This table covers 12 single layers. For each crystal it gives the band gap, electron affinity and ionisation energy. The values come from calculations with LAK, run in VASP. Before these calculations, the structures were relaxed with another method. That method was PBE+D3(BJ).

```
crystal   band gap (eV)  electron affinity (eV)  ionisation energy (eV)
CdCl2             4.911                     3.6                    8.50
TiCdCl6           2.478                     5.8                    8.30
ZrV2H2O6          3.271                     4.8                    8.09
TiSn4S10          1.243                     5.7                    6.95
AgNO2             1.635                     5.0                    6.64
PbI2              3.157                     3.4                    6.60
CdI2              3.031                     3.6                    6.59
GaSe              2.873                     3.3                    6.19
HfSeS             1.267                     4.9                    6.12
WMoS4             1.971                     4.1                    6.04
Sc2Te3            0.801                     4.6                    5.44
BiSb3Te6          0.996                     4.0                    4.97
```

As a rule, a larger band gap goes with a higher ionisation energy in this table. GaSe and TiSn4S10 form an exception. GaSe has the larger band gap of the two, with 2.873 eV against 1.243 eV. Its ionisation energy, however, is lower, with 6.19 eV against 6.95 eV. The 3 crystals that contain cadmium have a mean ionisation energy of 7.80 eV. The remaining crystals have a mean of 6.34 eV.